Computed density and volume per atom for crystals that contain nitrogen

Listed here are 10 crystals that contain nitrogen with their density and volume per atom, calculated with PET-OMat-S in UPET. Mean atomic masses are taken from the formulas, not from the calculations.

| crystal | structure | density (g/cm³) | mean atomic mass (u) | volume per atom (Å³) |
|---|---|---|---|---|
| NbWCN | I-4m2 | 11.7 | 76 | 10.786 |
| TaNbN2 | P-6m2 | 11.6 | 75 | 10.838 |
| TaNbCN | Cm | 11.0 | 75 | 11.321 |
| TaRu3N4 | P-3m1 | 10.3 | 68 | 10.932 |
| Nb4CN3 | P-6m2 | 7.8 | 53 | 11.353 |
| GaInSbN | P4/mmm | 7.0 | 80 | 19.038 |
| GaIn5As5N | Cm | 5.5 | 86 | 25.983 |
| AlInAs2N4 | P-4m2 | 5.2 | 43 | 13.946 |
| Ga4As2PN | Amm2 | 5.0 | 59 | 19.715 |
| Al2Ga2PN3 | I-42m | 4.2 | 33 | 13.255 |

At 25.983 Å³, the volume per atom of GaIn5As5N is the largest in the set. The volume per atom of NbWCN is the smallest, at 10.786 Å³. In general, a higher density goes with a smaller volume per atom, with some exceptions. An exception is GaIn5As5N. Its density is higher than that of Al2Ga2PN3 (5.5 g/cm³ against 4.2 g/cm³), but its volume per atom is larger: 25.983 Å³ against 13.255 Å³. Density is the mean atomic mass divided by the volume per atom. For GaIn5As5N, the mean atomic mass of 86 u is above the 33 u of Al2Ga2PN3. This more than offsets its larger volume per atom, so GaIn5As5N is the denser crystal. Crystals that contain gallium (4 of them) have a mean volume per atom of 19.498 Å³, compared with 11.529 Å³ for the others.